**Density of states near the Fermi level, volume per atom and formation energy of crystals of space group Pmma**

The table lists the density of states near the Fermi level, volume per atom and formation energy of 16 crystals of space group Pmma, calculated with r2SCAN in VASP.

| crystal | DOS within 0.2 eV of the Fermi level (states/eV per atom) | volume per atom (Å³) | formation energy (eV/atom) |
|---|---|---|---|
| AgW | 0.657 | 16.384 | 0.726 |
| AgMo | 0.771 | 16.270 | 0.538 |
| LiNb | 0.822 | 17.602 | 0.491 |
| NbHg | 0.772 | 19.039 | 0.230 |
| NiMo | 0.845 | 12.910 | 0.020 |
| IrW | 0.590 | 14.951 | -0.294 |
| LuInCo2 | 0.644 | 17.437 | -0.300 |
| NbRh | 0.947 | 15.734 | -0.432 |
| Ti2SiGe | 0.376 | 17.507 | -0.452 |
| TiPd | 1.035 | 15.480 | -0.555 |
| AlMoN2 | 0.375 | 9.431 | -0.711 |
| TaMoN2 | 0.445 | 10.368 | -0.796 |
| NbMoN2 | 0.441 | 10.406 | -0.868 |
| VMoN2 | 0.484 | 9.342 | -0.873 |
| ZrWN2 | 0.277 | 11.118 | -0.938 |
| ZrTaN2 | 0.400 | 11.287 | -1.542 |

With 19.039 Å³, NbHg has the largest volume per atom of all entries, whereas the volume per atom of VMoN2, 9.342 Å³, is the smallest. Volume per atom and formation energy are positively correlated in this set: crystals whose volume per atom is larger mostly have a higher formation energy. The trend does not hold for Ti2SiGe and NiMo. Although the volume per atom of Ti2SiGe, 17.507 Å³, is larger than that of NiMo, 12.910 Å³, the formation energy of Ti2SiGe (-0.452 eV/atom) is lower than that of NiMo (0.020 eV/atom). Averaged over the 6 crystals that contain nitrogen, the volume per atom is 10.325 Å³. For the remaining crystals the mean is 16.331 Å³. Down the group, the volume per atom does not change monotonically: VMoN2 9.342 Å³, NbMoN2 10.406 Å³, TaMoN2 10.368 Å³. LiNb and Ti2SiGe have nearly the same volume per atom (17.602 Å³ and 17.507 Å³) but clearly different formation energies (0.491 eV/atom and -0.452 eV/atom).